**Table of transverse speed of sound, Grüneisen parameter and lattice parameter a for crystals with the rock-salt structure**

Here we collect 6 crystals with the rock-salt structure and list their transverse speed of sound, Grüneisen parameter and lattice parameter a. All values were calculated with PET-OMAD-S, using UPET.

| crystal | transverse speed of sound (km/s) | Grüneisen parameter at 300 K | a (Å) |
|---|---|---|---|
| LiCl | 3.3 | 2.054 | 5.0641 |
| YP | 3.6 | 1.689 | 5.6028 |
| NaCl | 2.6 | 1.542 | 5.6107 |
| KCl | 2.2 | 1.633 | 6.2422 |
| RbCl | 1.7 | 1.564 | 6.5430 |
| BaSe | 2.0 | 1.521 | 6.5614 |

Of all the crystals listed, YP has the highest transverse speed of sound (3.6 km/s) and RbCl the lowest (1.7 km/s). As a rule, the crystals with a larger lattice parameter a have a lower transverse speed of sound, though the rule is not strict.

A counterexample is YP, which has a larger lattice parameter a than LiCl (5.6028 Å against 5.0641 Å) and still a transverse speed of sound that is higher (3.6 km/s against 3.3 km/s). A similar lattice parameter a does not mean a similar transverse speed of sound. For YP the values are 5.6028 Å and 3.6 km/s, for NaCl they are 5.6107 Å and 2.6 km/s.